# Calculated formation energy, density and volume per atom of crystals that contain boron

Using VASP at the PBEsol level, we have calculated the formation energy, density and volume per atom of 11 crystals that contain boron. The results are collected in the table below.

| crystal | structure | formation energy (eV/atom) | density (g/cm³) | volume per atom (Å³) |
|---|---|---|---|---|
| BPSe4 | I-4 | -0.08 | 4.4 | 22.323 |
| Al2GaBSb3N | Amm2 | 0.02 | 5.1 | 20.956 |
| Sc9InSn2B3 | P-3m1 | -0.57 | 4.4 | 19.638 |
| ZrHf2B2C | P3m1 | -0.62 | 10.0 | 13.373 |
| Nb3B2 | P4/mbm | -0.70 | 8.0 | 12.412 |
| NaInB2C2 | P-3m1 | 0.22 | 4.7 | 10.857 |
| GaInBN3 | P3m1 | -0.17 | 6.1 | 10.778 |
| LaLuB4C4 | P4/m | -0.43 | 6.4 | 10.476 |
| Fe2WB4 | Immm | -0.42 | 9.9 | 8.139 |
| CrB | Cmcm | -0.58 | 6.4 | 8.134 |
| ZrB12 | Fm-3m | -0.23 | 3.7 | 7.691 |

Of the crystals considered, BPSe4 has the largest volume per atom, at 22.323 Å³, whereas ZrB12 has the smallest, at 7.691 Å³. Within this set, the volume per atom shows no evident dependence on the formation energy. Despite an almost identical formation energy, at -0.57 eV/atom for Sc9InSn2B3 and -0.58 eV/atom for CrB, the two crystals differ markedly in volume per atom: 19.638 Å³ against 8.134 Å³.